Maximum gap near the Fermi level, distance to the site's neighbours and change in volume per atom of point defects in crystals that contain sulfur

The table lists the maximum gap near the Fermi level, distance to the site's neighbours and change in volume per atom of 7 point defects in crystals that contain sulfur. All values were calculated with r2SCAN in VASP.

```
crystal   crystal structure                      defect  max. gap near the Fermi level (eV)  mean distance to neighbours (Å)  change in volume (%)
BaZnSO                 Cmcm                      25% In                                 1.8                            2.141                  4.84
ZnS                  P6_3mc                     4.17% F                                 1.8                            2.232                 −0.66
Al2CdSO3               R-3m  Ag-doped, cell of 28 atoms                                 1.6                            2.225                 −0.52
Li3SbS3                 R-3  Si-doped, cell of 28 atoms                                 1.4                            2.151                  0.39
NaCrS2                 R-3m                     12.5% P                                 0.8                            2.362                  0.71
GePbTeS                 R3m                      25% As                                 0.5                            2.559                 −2.40
SnPb4S5                Immm                    12.5% Li                                 0.4                            2.860                 −4.23
```

The maximum gap near the Fermi level and the distance to the site's neighbours tend to move in opposite directions. A larger maximum gap near the Fermi level usually comes with a smaller distance to the site's neighbours. An exception: ZnS with 4.17% F has a larger maximum gap near the Fermi level than Si-doped Li3SbS3 (1.8 eV against 1.4 eV). Its distance to the site's neighbours is larger all the same (2.232 Å against 2.151 Å).